**Calculated density of states near the Fermi level and degree of spin polarisation near the Fermi level of crystals that contain aluminium**

The following table holds the density of states near the Fermi level and degree of spin polarisation near the Fermi level of 15 crystals that contain aluminium. All values come from calculations with LDA in CP2K 2026.2.

| crystal | structure | DOS within 0.2 eV of the Fermi level (states/eV per atom) | degree of spin polarisation (%) |
|---|---|---|---|
| CrAlF5 | Immm | 0.207 | 100.0 |
| TiAlO3 | R3c | 0.481 | 97.0 |
| MnAl | CsCl type | 1.024 | 82.2 |
| Cr2AlCuSe6 | R3 | 0.542 | 53.2 |
| AlFe3 | Fm-3m | 0.828 | 47.6 |
| AlCoAg2 | P3m1 | 0.649 | 42.2 |
| MnAl | P4/mmm | 0.513 | 39.1 |
| AlNi3 | Cu3Au type | 0.937 | 31.4 |
| AlCo | R-3m | 0.914 | 29.1 |
| Cr2AlCuTe6 | R3 | 0.511 | 28.2 |
| Mn2CrAlN | P4/mmm | 0.837 | 7.5 |
| Al2Co | CdI2 type | 0.577 | 5.5 |
| Al2Co | P-3m1 | 0.582 | 3.8 |
| Al2CoAg | P4/mmm | 0.356 | 3.1 |
| Al2Mo | antifluorite | 1.219 | 2.1 |

We find no clear connection between the density of states near the Fermi level and the degree of spin polarisation near the Fermi level here. Grouping the 5 crystals that contain cobalt gives a mean degree of spin polarisation near the Fermi level of 16.7 %. Outside this group the mean is 48.8 %. The largest value of the degree of spin polarisation near the Fermi level belongs to CrAlF5 (100.0 %) and the smallest to Al2Mo (2.1 %).